The volume per atom and net spin moment per atom of 10 crystals that contain cobalt are listed in the table below. All values were calculated with LDA in GPAW 26.7.0.

| crystal | structure | volume per atom (Å³) | net moment per atom (μB) |
|---|---|---|---|
| CoPd | R-3m | 12.39 | 1.1 |
| Mn2Co4GeSb | R-3m | 11.79 | 1.3 |
| CoMo | CsCl type | 12.57 | 0.6 |
| Mn2Co4SnSb | R-3m | 12.51 | 1.4 |
| CoSn | CsCl type | 14.40 | 0.2 |
| CoPt | P4/mmm | 12.58 | 1.0 |
| CoCu | WC type | 10.51 | 0.7 |
| AlCoRu | half-Heusler | 14.65 | 0.7 |
| AlCo3 | Cu3Au type | 10.43 | 0.4 |
| Co7Ge4 | P-6m2 | 11.50 | 0.2 |

The volume per atom is largest for AlCoRu (14.65 Å³) and smallest for AlCo3 (10.43 Å³). When the crystals are compared by volume per atom, no consistent pattern in the net spin moment per atom emerges. For CoMo and Mn2Co4SnSb, the volume per atom is almost identical (12.57 Å³ against 12.51 Å³), whereas the net spin moment per atom differs clearly (0.6 μB against 1.4 μB).

Compared with measurements, volumes from LDA are usually slightly too small, and densities slightly too high.